**Entropy at 298 K and basal-plane Drude plasma energy for a set of elemental crystals**

This table holds calculated values of the entropy at 298 K and basal-plane Drude plasma energy for 12 elemental crystals, obtained with PBEsol in VASP.

| crystal | structure | entropy at 298 K (J/(K·mol of atoms)) | basal-plane Drude plasma energy (eV) |
|---|---|---|---|
| Ta | bcc | 41.4 | 9.09 |
| Ag | hcp | 41.8 | 9.05 |
| Pb | hcp | 63.3 | 8.71 |
| Ir | hcp | 36.9 | 8.63 |
| Re | hcp | 36.5 | 7.10 |
| Li | bcc | 27.3 | 6.73 |
| Li | R-3m | 26.7 | 6.50 |
| Na | hcp | 47.4 | 6.10 |
| Hf | hcp | 44.9 | 4.16 |
| Ti | P6/mmm | 30.1 | 3.33 |
| Sc | hcp | 34.0 | 3.21 |
| Ba | hcp | 62.4 | 2.58 |

We find no clear connection between the basal-plane Drude plasma energy and the entropy at 298 K of these crystals. A close match in basal-plane Drude plasma energy, 8.71 eV for Pb and 8.63 eV for Ir, comes here with a clear gap in entropy at 298 K, 63.3 J/(K·mol of atoms) against 36.9 J/(K·mol of atoms).